# Crystals of space group P6_3/mmc that contain cobalt compared by mean nearest-neighbour distance and maximum atomic spin moment

For 11 crystals of space group P6_3/mmc that contain cobalt, the table gives the mean nearest-neighbour distance and maximum atomic spin moment as calculated with r2SCAN in VASP 6.6.1.

```
crystal   mean nearest-neighbour distance (Å)  max. spin moment of an atom (μB)
BaCoO3                                 2.0638                             0.797
CrCoGe                                 2.4448                             2.948
MnCoGe                                 2.4541                             3.608
Co                                     2.4695                             1.852
Nb2MnCo3                               2.4928                             2.806
Nb2FeCo3                               2.4965                             2.727
Nb2Co3Ru                               2.5065                             1.527
Co2Sn                                  2.5139                             1.724
CoCu3                                  2.5218                             1.822
CoPd3                                  2.6794                             2.300
CsCoCl3                                2.6833                             2.620
```

The largest maximum atomic spin moment belongs to MnCoGe, with 3.608 μB. At the other end, the maximum atomic spin moment of BaCoO3 is smallest, with 0.797 μB. No consistent trend links the mean nearest-neighbour distance to the maximum atomic spin moment among the crystals listed.